This table holds calculated minimum direct gap, elastic constant C12 and Debye temperature for 20 crystals that contain strontium. I ran the calculations in the unnamed code at the PBEsol level.

```json
[
  {"crystal": "Sr2CaGa3Sn3H3", "structure": "R3", "minimum direct gap (eV)": 0.6, "C12 (GPa)": 31.93, "elastic Debye temperature (K)": 302.68},
  {"crystal": "SrCaTe2", "structure": "P4/mmm", "minimum direct gap (eV)": 1.5, "C12 (GPa)": 34.58, "elastic Debye temperature (K)": 227.35},
  {"crystal": "SrCaSn2O6", "structure": "Fm-3m", "minimum direct gap (eV)": 1.5, "C12 (GPa)": 82.20, "elastic Debye temperature (K)": 556.59},
  {"crystal": "SrTi2SnO6", "structure": "P4/mmm", "minimum direct gap (eV)": 1.6, "C12 (GPa)": 115.54, "elastic Debye temperature (K)": 627.66},
  {"crystal": "SrCa2As2", "structure": "P-3m1", "minimum direct gap (eV)": 1.7, "C12 (GPa)": 32.52, "elastic Debye temperature (K)": 264.42},
  {"crystal": "Sr2NbAlO6", "structure": "P4/mmm", "minimum direct gap (eV)": 1.1, "C12 (GPa)": 96.34, "elastic Debye temperature (K)": 660.72},
  {"crystal": "Sr2ScNbO6", "structure": "P4/mmm", "minimum direct gap (eV)": 0.9, "C12 (GPa)": 80.77, "elastic Debye temperature (K)": 585.56},
  {"crystal": "SrPbO2", "structure": "P-3m1", "minimum direct gap (eV)": 0.9, "C12 (GPa)": 90.95, "elastic Debye temperature (K)": 240.85},
  {"crystal": "SrCu2SiS4", "structure": "I-42m", "minimum direct gap (eV)": 1.3, "C12 (GPa)": 77.89, "elastic Debye temperature (K)": 290.89},
  {"crystal": "Sr3Al2O6", "structure": "I4/mmm", "minimum direct gap (eV)": 2.3, "C12 (GPa)": 139.90, "elastic Debye temperature (K)": 550.21},
  {"crystal": "SrAlGaS4", "structure": "P4/nbm", "minimum direct gap (eV)": 2.8, "C12 (GPa)": 20.63, "elastic Debye temperature (K)": 315.54},
  {"crystal": "SrBi2O6", "structure": "P-31m", "minimum direct gap (eV)": 1.6, "C12 (GPa)": 90.49, "elastic Debye temperature (K)": 299.97},
  {"crystal": "RbSr2AsBr2", "structure": "P-6m2", "minimum direct gap (eV)": 0.5, "C12 (GPa)": 20.39, "elastic Debye temperature (K)": 188.05},
  {"crystal": "CsSrI3", "structure": "cubic perovskite", "minimum direct gap (eV)": 3.8, "C12 (GPa)": 4.06, "elastic Debye temperature (K)": 116.17},
  {"crystal": "SrCu2S2", "structure": "I4/mmm", "minimum direct gap (eV)": 1.0, "C12 (GPa)": 32.63, "elastic Debye temperature (K)": 307.66},
  {"crystal": "BaSr2Ti3O9", "structure": "P-3m1", "minimum direct gap (eV)": 2.1, "C12 (GPa)": 106.32, "elastic Debye temperature (K)": 661.40},
  {"crystal": "SrNiF6", "structure": "R-3m", "minimum direct gap (eV)": 1.4, "C12 (GPa)": 45.15, "elastic Debye temperature (K)": 337.43},
  {"crystal": "Sr2ScNbO6", "structure": "Fm-3m", "minimum direct gap (eV)": 2.8, "C12 (GPa)": 81.53, "elastic Debye temperature (K)": 606.75},
  {"crystal": "Sr2CaGa3Si3H3", "structure": "R3", "minimum direct gap (eV)": 0.8, "C12 (GPa)": 39.80, "elastic Debye temperature (K)": 421.97},
  {"crystal": "Sr3BPO3", "structure": "P6_3/mmc", "minimum direct gap (eV)": 2.3, "C12 (GPa)": 38.52, "elastic Debye temperature (K)": 397.65}
]
```

The Debye temperature ranges from 116.17 K for CsSrI3 to 661.40 K for BaSr2Ti3O9. I find that a higher elastic constant C12 usually goes with a higher Debye temperature here. One deviation concerns SrPbO2 and Sr3BPO3: with 90.95 GPa against 38.52 GPa, SrPbO2 has the higher elastic constant C12, yet its Debye temperature, 240.85 K, is lower than the 397.65 K of Sr3BPO3. A mean Debye temperature of 617.68 K is found for the 3 crystals that contain niobium, against 359.21 K for the remaining ones.